The rows hold 10 crystals of space group P6/mmm. Their density, formation energy and volume per atom are calculated values, obtained with PBEsol in VASP. The mean atomic masses need no calculation. The formulas fix them.

| crystal | mean atomic mass (u) | density (g/cm³) | formation energy (eV/atom) | volume per atom (Å³) |
|---|---|---|---|---|
| ZnC6 | 20 | 2.2 | 0.186 | 15.16 |
| NaCdC12 | 20 | 2.6 | 0.057 | 12.90 |
| CaZn2 | 57 | 4.5 | -0.251 | 20.88 |
| CaGe2 | 62 | 4.5 | -0.422 | 22.62 |
| CaZn9Co2 | 62 | 7.1 | -0.045 | 14.59 |
| Mn3Ge2Sn | 71 | 7.7 | -0.149 | 15.41 |
| Sc2Hf2Al3 | 75 | 6.5 | -0.359 | 19.23 |
| In2Ni3Sb | 88 | 8.7 | -0.201 | 16.76 |
| LaIr3Ge2 | 143 | 13.7 | -0.673 | 17.44 |
| NaLaPt10 | 176 | 16.3 | -0.415 | 17.91 |

The largest volume per atom belongs to CaGe2 (22.62 Å³), and the smallest volume per atom to NaCdC12 (12.90 Å³). Sort the rows by volume per atom, and the formation energy mostly falls. One exception is CaZn2. Its volume per atom is larger than that of LaIr3Ge2, 20.88 Å³ against 17.44 Å³. Yet its formation energy is higher, -0.251 eV/atom against -0.673 eV/atom. The crystals that contain calcium, 3 of them, have a mean volume per atom of 19.36 Å³. For those that do not, it is 16.40 Å³.